All values in the table were calculated with PET-OMat-S in UPET and give the elastic constant C44 and minimum optical phonon frequency of 12 crystals of space group P4/mmm that contain indium.

| crystal | C44 (GPa) | min. optical phonon at Γ (cm⁻¹) |
|---|---|---|
| In4NiCu | 27 | 67 |
| NbInNi2 | 41 | 94 |
| In2Rh | 30 | 71 |
| ScInN2 | 121 | 153 |
| InAu2Pd | 34 | 65 |
| InCuAu2 | 29 | 32 |
| In2CuRh | 46 | 90 |
| Sc3InN4 | 131 | 118 |
| Mn3Zn2In | 77 | 85 |
| InNi2Sb | 12 | −41 |
| ScInCo6N2 | 76 | 95 |
| YInN2 | 99 | 116 |

A higher elastic constant C44 mostly goes with a higher minimum optical phonon frequency. Against this tendency, Mn3Zn2In has a higher elastic constant C44 than NbInNi2 (77 GPa and 41 GPa) and still a lower minimum optical phonon frequency (85 cm⁻¹ and 94 cm⁻¹). In the table, the highest elastic constant C44 belongs to Sc3InN4 (131 GPa) and the lowest elastic constant C44 to InNi2Sb (12 GPa). For the 4 crystals that contain nitrogen, the mean elastic constant C44 is 107 GPa, compared with 37 GPa for the rest. Phonon frequencies below zero in this table are imaginary frequencies. They indicate that the structure is not stable in this form.